This table summarizes calculated values of Young's modulus, longitudinal speed of sound and volume per atom for 7 crystals that contain aluminium. Each value comes from LDA, as implemented in Quantum ESPRESSO 7.5.

```
crystal    structure  Young's modulus (GPa)  longitudinal speed of sound (km/s)  volume per atom (Å³)
AlInO3      P6_3/mmc                 250.80                               7.572                10.591
YSc2AlN4        P2/m                 355.30                               9.131                11.123
Al2Ru           Fddd                 286.41                               7.306                13.391
AlBP2          P-4m2                 191.43                               9.112                15.387
Al3P2N          P3m1                 129.64                               8.108                16.472
Al4AsP3         P3m1                 113.06                               7.223                20.598
ZnAlGaSe4        I-4                  70.25                               4.123                22.717
```

The Young's modulus and the volume per atom broadly move in opposite directions: where the Young's modulus is higher, the volume per atom is usually smaller. Not every pair follows this pattern. Although YSc2AlN4 has a higher Young's modulus than AlInO3, 355.30 GPa versus 250.80 GPa, its volume per atom of 11.123 Å³ is larger than that of AlInO3, which is 10.591 Å³.